Computed values of maximum atomic spin moment and gap between filled and empty levels for silicon-doped crystals

The following values of maximum atomic spin moment and gap between filled and empty levels were computed for 10 silicon-doped crystals. All calculations were performed with PBEsol in the unnamed code.

| crystal | crystal structure | defect | max. spin moment of an atom (μB) | gap between filled and empty levels (eV) |
|---|---|---|---|---|
| MgSe | wurtzite | Si-doped, cell of 72 atoms | 0.7 | 0.0 |
| SrCaSb | I4/mmm | Si-doped, cell of 30 atoms | 0.0 | 0.0 |
| Ca2NCl | R-3m | Si-doped, cell of 28 atoms | 0.3 | 0.0 |
| Sc2AlGaO6 | R3 | Si-doped, cell of 40 atoms | 0.1 | 0.0 |
| SrTiO3 | I4/mcm | Si-doped, cell of 40 atoms | 0.6 | 0.1 |
| MgScGaSnN4 | Pm | Si-doped, +3.6% biaxial strain in the (100) plane, cell of 32 atoms | 0.2 | 0.1 |
| YN | P6_3/mmc | Si-doped, cell of 48 atoms | 0.3 | 0.1 |
| Li4HN | I4_1/a | Si-doped, cell of 60 atoms | 0.2 | 0.3 |
| BaO2 | I4/mmm | Si-doped, cell of 24 atoms | 0.2 | 0.4 |
| SrN6 | Fddd | Si-doped, cell of 42 atoms | 0.2 | 0.6 |

The maximum atomic spin moment ranges from 0.0 μB for Si-doped SrCaSb to 0.7 μB for Si-doped MgSe. No clear relation between the gap between filled and empty levels and the maximum atomic spin moment can be seen in this table.